**Density of states near the Fermi level and mean nearest-neighbour distance of crystals of three elements**

Calculated with PBEsol in the unnamed code: density of states near the Fermi level and mean nearest-neighbour distance for 11 crystals of three elements. The mean atomic mass column comes from the formula, not from the calculations.

| crystal | DOS within 0.2 eV of the Fermi level (states/eV per atom) | mean nearest-neighbour distance (Å) | mean atomic mass (u) |
|---|---|---|---|
| BiFeO3 (cubic perovskite) | 0.52 | 2.055 | 62.56 |
| In4CoPd (P4/mmm) | 0.61 | 2.671 | 104.11 |
| Ga3As2N (Imm2) | 0.04 | 2.130 | 62.17 |
| TiTaRu2 (P-6m2) | 0.92 | 2.621 | 107.74 |
| MnNi6Pt (P4/mmm) | 1.54 | 2.484 | 75.27 |
| InCuO2 (P3m1) | 0.43 | 2.057 | 52.59 |
| Ga2SbP (R3m) | 0.04 | 2.431 | 73.05 |
| TiAl2Pt (Pmc2_1) | 0.75 | 2.663 | 74.23 |
| ZrWSi2 (P-6m2) | 0.76 | 2.454 | 82.81 |
| TaRh6Mo (P-6m2) | 0.70 | 2.682 | 111.80 |
| HfRu2Si2 (I4/mmm) | 0.36 | 2.476 | 87.36 |

Mean nearest-neighbour distance tends to be larger where mean atomic mass is higher. Compare HfRu2Si2 and TiAl2Pt. HfRu2Si2 has a higher mean atomic mass (87.36 u vs 74.23 u), but its mean nearest-neighbour distance is smaller: 2.476 Å vs 2.663 Å. The mean nearest-neighbour distance of TaRh6Mo, 2.682 Å, is the largest in the table. That of BiFeO3, 2.055 Å, is the smallest.